Overview of the calculated longitudinal speeds of sound of crystals of four elements

The longitudinal speeds of sound reported here for 14 crystals of four elements are calculated values. They were obtained with MACE 0.3.16, using MACE-MPA-0. The column for the mean atomic mass contains no calculated results, since this quantity is determined by the formula.

<table>
<tr><th>crystal</th><th>structure</th><th>longitudinal speed of sound (km/s)</th><th>mean atomic mass (u)</th></tr>
<tr><td>Li4ZnAg2Si</td><td>R3m</td><td>4.25</td><td>42</td></tr>
<tr><td>ZrHfTi2N4</td><td>Cmme</td><td>7.32</td><td>53</td></tr>
<tr><td>HfTiTaN3</td><td>P-3m1</td><td>6.04</td><td>75</td></tr>
<tr><td>HgSnPb2Te4</td><td>P2/m</td><td>2.60</td><td>156</td></tr>
<tr><td>Al2GaB3As6</td><td>P3m1</td><td>5.22</td><td>50</td></tr>
<tr><td>CrCo2NiB4</td><td>Pm</td><td>7.81</td><td>34</td></tr>
<tr><td>Ga5Sb2AsN2</td><td>C2</td><td>3.99</td><td>70</td></tr>
<tr><td>ZnCu2GeTe4</td><td>Ama2</td><td>3.46</td><td>97</td></tr>
<tr><td>AlGa2As2P</td><td>Pm</td><td>5.49</td><td>58</td></tr>
<tr><td>Ta4AlTe4Se4</td><td>F-43m</td><td>3.58</td><td>121</td></tr>
<tr><td>Y4PClO4</td><td>P2/m</td><td>5.89</td><td>49</td></tr>
<tr><td>CrInH2O4</td><td>Pm</td><td>6.76</td><td>29</td></tr>
<tr><td>AlInCoRu</td><td>P4mm</td><td>5.24</td><td>75</td></tr>
<tr><td>TiV2Si2C5</td><td>R3m</td><td>8.82</td><td>27</td></tr>
</table>

With 8.82 km/s, TiV2Si2C5 has the highest longitudinal speed of sound of all crystals in the table, whereas the longitudinal speed of sound of HgSnPb2Te4 is lowest, at 2.60 km/s. In general, a higher mean atomic mass is accompanied by a lower longitudinal speed of sound. An exception to this trend is HfTiTaN3: its mean atomic mass is higher than that of Li4ZnAg2Si (75 u vs 42 u), yet its longitudinal speed of sound is higher (6.04 km/s vs 4.25 km/s).

No conclusion about the synthesis of all of these crystals can be drawn from calculations of this type, and some of them have been described only on paper.